Crystals of space group I-4m2, minimum direct gaps from calculation

Table contents: minimum direct gaps of 9 crystals of space group I-4m2, from PBE+D3(BJ) calculations performed with Quantum ESPRESSO. Structural relaxation was performed with PBEsol before the property calculations. The mean atomic masses listed are formula-based values, not calculation results.

```
crystal     minimum direct gap (eV)  mean atomic mass (u)
Cd2HgTe3                       0.20                134.70
Al2InSb2As                     0.41                 81.20
Al2InAsP2                      1.76                 50.94
MgZn2O3                        1.50                 33.84
MgCd2Se3                       1.18                 81.01
Mg2Zn3O5                       1.46                 32.47
Cd2HgS3                        0.52                 86.93
Al5As4P                        1.57                 46.56
AlGa2Sb3                       0.41                 88.62
```

A larger minimum direct gap is mostly accompanied by a lower mean atomic mass. For Al2InAsP2 and Mg2Zn3O5 the trend does not hold: Al2InAsP2 has the larger minimum direct gap (1.76 eV, 1.46 eV for Mg2Zn3O5), and its mean atomic mass of 50.94 u is higher than the 32.47 u of Mg2Zn3O5. The minimum direct gap averages 1.38 eV over the 3 entries that contain magnesium and 0.81 eV over all other entries.